The volume per atom and formation energy reported here for 9 crystals of three elements are calculated values. I obtained them with PBEsol, as implemented in SIESTA, and list them in the table. The mean atomic mass follows from the formula and does not depend on the calculations.

| crystal | volume per atom (Å³) | formation energy (eV/atom) | mean atomic mass (u) |
|---|---|---|---|
| Cd2HgH6 (Immm) | 11.2 | 0.3786 | 47.9 |
| BaNb2O6 (P-31m) | 15.3 | -3.1110 | 46.6 |
| ZrSiGe2 (Cm) | 19.8 | -0.1846 | 66.1 |
| LiGaO2 (P4_12_12) | 11.4 | -2.0717 | 27.2 |
| TiAl2W (Pmmm) | 15.4 | -0.2193 | 71.4 |
| HfVP2 (Imm2) | 15.4 | -0.9944 | 72.8 |
| SrPd2As2 (I4/mmm) | 19.7 | -0.8064 | 90.1 |
| KCdSb (P4/nmm) | 30.4 | -0.4232 | 91.1 |
| VNi2Si (Pmc2_1) | 11.4 | -0.3340 | 49.1 |

In this set, the volume per atom is largest for KCdSb and smallest for Cd2HgH6, at 30.4 Å³ and 11.2 Å³ respectively. Crystals with a higher mean atomic mass tend to have a larger volume per atom as well, although the trend is not strict. The trend breaks down for HfVP2 relative to ZrSiGe2. Its mean atomic mass is higher, at 72.8 u against 66.1 u, but its volume per atom is smaller, at 15.4 Å³ against 19.8 Å³. A similar mean atomic mass does not imply a similar volume per atom here. The mean atomic mass of SrPd2As2 is 90.1 u and that of KCdSb is 91.1 u, but their volumes per atom are 19.7 Å³ and 30.4 Å³.